# Crystals that contain sulfur: mean nearest-neighbour distance, minimum direct gap and elastic constant C12

The following table gives calculated mean nearest-neighbour distance, minimum direct gap and elastic constant C12 for 7 crystals that contain sulfur. The calculations used r2SCAN+D3(BJ)-ATM and were carried out with the unnamed code. Unlike the other columns, the mean atomic mass is obtained from the formula alone.

\begin{tabular}{lrrrrr}
\hline
crystal & structure & mean nearest-neighbour distance (Å) & minimum direct gap (eV) & mean atomic mass (u) & C12 (GPa) \\
\hline
Mg2SeS & P-4m2 & 2.482 & 3.52 & 39.9 & 31 \\
Zn2SeS & P-4m2 & 2.364 & 2.21 & 60.4 & 34 \\
WMoSe2S2 & P-6m2 & 2.466 & 1.15 & 83.6 & 51 \\
WSeS & P-6m2 & 2.469 & 0.95 & 98.3 & 50 \\
MoSeS & P-6m2 & 2.465 & 0.82 & 69.0 & 52 \\
HfTiS4 & P-3m1 & 2.484 & 0.72 & 59.1 & 29 \\
ZrTiS4 & P-3m1 & 2.496 & 0.67 & 44.6 & 29 \\
\hline
\end{tabular}

As a tendency, the mean nearest-neighbour distance is smaller for crystals whose elastic constant C12 is higher. WMoSe2S2 and Zn2SeS run against the tendency: with an elastic constant C12 of 51 GPa against 34 GPa, WMoSe2S2 has the higher elastic constant C12, whereas its mean nearest-neighbour distance, 2.466 Å against 2.364 Å, is larger.